Crystals that contain copper and their volumes per atom

For 8 crystals that contain copper, the volumes per atom were calculated with PBE, using VASP, and the results are collected in the following table. The mean atomic mass is not a result of the calculations. It follows directly from the chemical formula.

| crystal | structure | volume per atom (Å³) | mean atomic mass (u) |
|---|---|---|---|
| Cs2Cu | cubic Laves | 70.3 | 109.8 |
| CuGe3Sb2I | P-4m2 | 40.8 | 93.1 |
| Cu2W | Pn-3m | 27.3 | 103.6 |
| Cu3Se | Cu3Au type | 13.8 | 67.4 |
| CuRu2 | P6/mmm | 13.8 | 88.6 |
| CaCu3C2 | P4/mmm | 12.8 | 42.5 |
| Ni3Cu2 | Fmmm | 11.3 | 60.6 |
| Ni2Cu | P6_3/mmc | 11.2 | 60.3 |

A tendency can be seen in the table: a larger volume per atom mostly comes with a higher mean atomic mass. Compare CuGe3Sb2I with Cu2W. The volume per atom is larger for CuGe3Sb2I (40.8 Å³, against 27.3 Å³), while the mean atomic mass of CuGe3Sb2I is lower (93.1 u, against 103.6 u). The largest volume per atom is found for Cs2Cu and the smallest for Ni2Cu.